### Calculation record: density of states near the Fermi level, maximum atomic spin moment and work function of films with (101) faces

The table lists the calculated density of states near the Fermi level, maximum atomic spin moment and work function of 16 films with (101) faces. All values were obtained with PBE in Quantum ESPRESSO.

```
crystal         crystal structure                     film  DOS within 0.2 eV of the Fermi level (states/eV per atom)  max. spin moment of an atom (μB)  work function (eV)
SrCo2As2(101)              I4/mmm                   11.3 Å                                                       0.74                               0.0                 4.2
TiMo2N3(101)                    –   8 Å, Ti at the surface                                                       0.53                               0.1                 3.9
CuRh2(101)                 I4/mcm                    5.5 Å                                                       1.79                               0.2                 4.9
Cu3SeO2(101)                    –   8 Å, Se at the surface                                                       0.46                               0.3                 4.9
Cu3SO2(101)                     –    8 Å, S at the surface                                                       0.45                               0.3                 5.3
LaCo2As2(101)              I4/mmm                    3.8 Å                                                       0.95                               0.5                 4.5
BaCo2As2(101)              I4/mmm                    3.8 Å                                                       0.79                               0.9                 4.2
Ni2Pd(101)                 I4/mmm                    7.7 Å                                                       1.75                               0.9                 4.7
CaFe2AsP(101)                   –   7 Å, As at the surface                                                       0.83                               1.8                 4.6
CaFe2SbP(101)                   –   7 Å, Sb at the surface                                                       0.78                               2.0                 4.6
SrFe2As2(101)              I4/mmm                    7.5 Å                                                       0.82                               2.0                 4.0
SrFe2BiAs(101)                  –   8 Å, Bi at the surface                                                       0.85                               2.3                 4.2
FeNi(101)                  P4/mmm                    6.2 Å                                                       0.92                               2.8                 4.9
BaMn2As2(101)              I4/mmm                   11.2 Å                                                       0.63                               3.0                 3.8
MnGa(101)                  P4/mmm                   13.1 Å                                                       0.59                               3.1                 4.5
FeAgAu2(101)                    –  10 Å, Fe at the surface                                                       0.82                               3.2                 4.8
```

Of all entries, FeAgAu2(101) has the largest maximum atomic spin moment (3.2 μB) and SrCo2As2(101) the smallest maximum atomic spin moment (0.0 μB). No consistent trend connects the density of states near the Fermi level with the maximum atomic spin moment here.